**Distance to the site's neighbours and substitution energy in beryllium-doped crystals**

Below are 11 beryllium-doped crystals. For each, the distance to the site's neighbours and substitution energy are given. The values come from r2SCAN calculations in VASP.

<table>
<tr><th>crystal</th><th>crystal structure</th><th>defect</th><th>mean distance to neighbours (Å)</th><th>substitution energy (eV)</th></tr>
<tr><td>ZnO</td><td>wurtzite</td><td>Be-doped, cell of 36 atoms</td><td>1.7041</td><td>-2.13</td></tr>
<tr><td>LiO</td><td>P6_3/mmc</td><td>Be-doped, cell of 32 atoms</td><td>1.8908</td><td>-1.07</td></tr>
<tr><td>IrO2</td><td>P4_2/mnm</td><td>Be-doped, cell of 24 atoms</td><td>1.8925</td><td>-2.26</td></tr>
<tr><td>CuBS2</td><td>I-42d</td><td>Be-doped, cell of 32 atoms</td><td>2.0768</td><td>-1.15</td></tr>
<tr><td>CdS</td><td>zinc blende</td><td>Be-doped, cell of 32 atoms</td><td>2.1697</td><td>-0.42</td></tr>
<tr><td>LiTaO3</td><td>R3c</td><td>Be-doped, cell of 40 atoms</td><td>2.2306</td><td>1.71</td></tr>
<tr><td>Al3As2P</td><td>I-4m2</td><td>Be-doped, cell of 30 atoms</td><td>2.2835</td><td>1.65</td></tr>
<tr><td>Al7As5P2</td><td>R3m</td><td>Be-doped, cell of 42 atoms</td><td>2.2838</td><td>1.79</td></tr>
<tr><td>GaAlAs2</td><td>P3m1</td><td>Be-doped, cell of 48 atoms</td><td>2.3034</td><td>1.29</td></tr>
<tr><td>Ru</td><td>hcp</td><td>Be-doped, cell of 36 atoms</td><td>2.6711</td><td>0.56</td></tr>
<tr><td>LiZrAlPd</td><td>F-43m</td><td>Be-doped, cell of 32 atoms</td><td>2.6850</td><td>0.78</td></tr>
</table>

As a rule, the substitution energy is higher where the distance to the site's neighbours is larger. The rule is not strict. An exception: Be-doped Ru has a larger distance to the site's neighbours than Be-doped LiTaO3 (2.6711 Å against 2.2306 Å). Its substitution energy is lower all the same (0.56 eV against 1.71 eV). Of the crystals listed, 4 contain oxygen. Mean distance to the site's neighbours: 1.9295 Å. Mean for the remainder: 2.3533 Å.